Crystals of three elements compared by transverse speed of sound and maximum zone-centre phonon frequency without LO shift

The following table collects calculated transverse speed of sound and maximum zone-centre phonon frequency without LO shift for 7 crystals of three elements. We obtain them with r2SCAN in the unnamed code.

```
crystal                    transverse speed of sound (km/s)  max. phonon at Γ, no LO shift (cm⁻¹)
SrCeO3 (P3m1)                                          2.36                                518.39
PbTiO3 (cubic perovskite)                              3.53                                482.83
ZrCoP2 (P4/nmm)                                        3.82                                390.91
TaMoN2 (P-6m2)                                         4.00                                589.89
Ta3NbC4 (I4/mmm)                                       4.26                                619.40
KTaO3 (cubic perovskite)                               4.39                                530.08
YAlO3 (Imma)                                           4.47                                777.38
```

The maximum zone-centre phonon frequency without LO shift ranges from 390.91 cm⁻¹ for ZrCoP2 to 777.38 cm⁻¹ for YAlO3. The maximum zone-centre phonon frequency without LO shift and the transverse speed of sound tend to rise together: a higher maximum zone-centre phonon frequency without LO shift usually comes with a higher transverse speed of sound. SrCeO3 runs against this tendency: its maximum zone-centre phonon frequency without LO shift is higher than that of ZrCoP2 (518.39 cm⁻¹ against 390.91 cm⁻¹), yet its transverse speed of sound is lower (2.36 km/s against 3.82 km/s).